**Layer spacing, effective electron mass, ionisation energy and mean nearest-neighbour distance of sheets that contain hafnium**

Below are calculated layer spacing, effective electron mass, ionisation energy and mean nearest-neighbour distance for 7 sheets that contain hafnium. Method: PBE+D3(BJ), program: VASP.

| crystal | form | layer spacing (Å) | electron mass (mₑ) | ionisation energy (eV) | mean nearest-neighbour distance (Å) |
|---|---|---|---|---|---|
| Hf2TiS6 | 2 layers | 5.71 | 0.5 | 6.1 | 2.47 |
| Zr3HfSe8 | 2 layers | 7.80 | 0.3 | 5.5 | 2.60 |
| Hf2SnSe3S3 | 2 layers | 6.01 | 0.4 | 5.9 | 2.59 |
| HfSeS | 5 layers | 5.93 | 0.4 | 5.7 | 2.58 |
| ZrHf3Se7S | 2 layers | 6.06 | 0.3 | 5.5 | 2.63 |
| ZrHfO4 | 2 layers | 4.68 | 1.5 | 7.8 | 2.10 |
| HfS2 | 3 layers | 5.78 | 0.4 | 6.3 | 2.54 |

There is a rough inverse trend. A larger mean nearest-neighbour distance usually comes with a lower ionisation energy. Hf2SnSe3S3 and HfSeS go against this. Hf2SnSe3S3 has the larger mean nearest-neighbour distance of the two (2.59 Å against 2.58 Å), yet its ionisation energy is higher: 5.9 eV against 5.7 eV. 4 of the crystals contain selenium. Their ionisation energy averages 5.7 eV, while the others come to 6.7 eV.